The table below lists the minimum optical phonon frequency, maximum zone-centre phonon frequency without LO shift, formation energy and mean nearest-neighbour distance of 10 crystals of space group R-3m that contain selenium, calculated with rVV10 in the unnamed code.

```
crystal      min. optical phonon at Γ (cm⁻¹)  max. phonon at Γ, no LO shift (cm⁻¹)  formation energy (eV/atom)  mean nearest-neighbour distance (Å)
MgAl2Se4                                  40                                   450                     -0.9614                               2.4281
MgGa2Se4                                  34                                   297                     -0.7527                               2.4599
MgSc2Se4                                  25                                   342                     -1.3486                               2.5683
La2SeCl2F2                                55                                   313                     -3.1651                               2.7139
Sn3TeSe8                                  46                                   222                     -0.2103                               2.7932
Ga2Te2Se                                 -87                                   160                     -0.1997                               2.7961
Hg2SeS                                   -95                                   173                     -0.0641                               2.8473
Sc2Te2Se                                  51                                   252                     -1.3054                               2.8565
As2Te2Se                                  38                                   203                     -0.0520                               2.8666
PbAs2Te2Se2                               33                                   194                     -0.1855                               2.9182
```

Of all crystals in the table, As2Te2Se has the highest formation energy (-0.0520 eV/atom), and La2SeCl2F2 has the lowest formation energy (-3.1651 eV/atom). As a tendency, a crystal with a higher formation energy has a lower maximum zone-centre phonon frequency without LO shift. Not every pair fits. Take As2Te2Se (formation energy -0.0520 eV/atom, maximum zone-centre phonon frequency without LO shift 203 cm⁻¹) and Ga2Te2Se (formation energy -0.1997 eV/atom, maximum zone-centre phonon frequency without LO shift 160 cm⁻¹): As2Te2Se has the higher formation energy, yet its maximum zone-centre phonon frequency without LO shift is higher. On average, the formation energy is -0.3906 eV/atom for the 5 crystals that contain tellurium. For the remaining crystals it is -1.2584 eV/atom.

The table writes imaginary phonon frequencies as negative numbers. Any such entry tells us that this form of the structure is not stable.